# Electron affinity and ionisation energy for a set of films that contain germanium

Using rev-vdW-DF2 in VASP, we obtained the electron affinity and ionisation energy of 9 films that contain germanium. The table shows them. All geometries had been optimized with r2SCAN before this work.

```
crystal          crystal structure              film  electron affinity (eV)  ionisation energy (eV)
SiGe(010)                       Cm   7.9 Å, H-capped                    3.56                   4.723
GeSnO4(010)                   Cmmm            13.3 Å                    6.55                   7.634
SiGeO4(001)                 P2_1/c             9.4 Å                    4.68                   7.345
Ge6TeSe5(010)                   Cm             5.9 Å                    4.36                   5.345
GeC5(11-20)                   P3m1             5.5 Å                    5.05                   5.100
MgGeP2(110)                  I-42d             4.1 Å                    4.38                   5.791
CdGeO3(11-20)                 R-3c             5.3 Å                    5.21                   6.407
Si3GeSn2(11-20)               P3m1   8.2 Å, H-capped                    3.67                   4.665
SiGe4(100)                    C2/m  17.2 Å, H-capped                    3.90                   4.575
```

Crystals with a higher ionisation energy tend to have a larger electron affinity. Compare SiGe(010) with SiGe4(100). The ionisation energy of SiGe(010) is higher, at 4.723 eV against 4.575 eV. But its electron affinity is smaller, at 3.56 eV against 3.90 eV. On average, the ionisation energy is 7.129 eV for the 3 crystals that contain oxygen. For the rest, it is 5.033 eV. The highest ionisation energy in the table belongs to GeSnO4(010) (7.634 eV). The lowest ionisation energy belongs to SiGe4(100) (4.575 eV).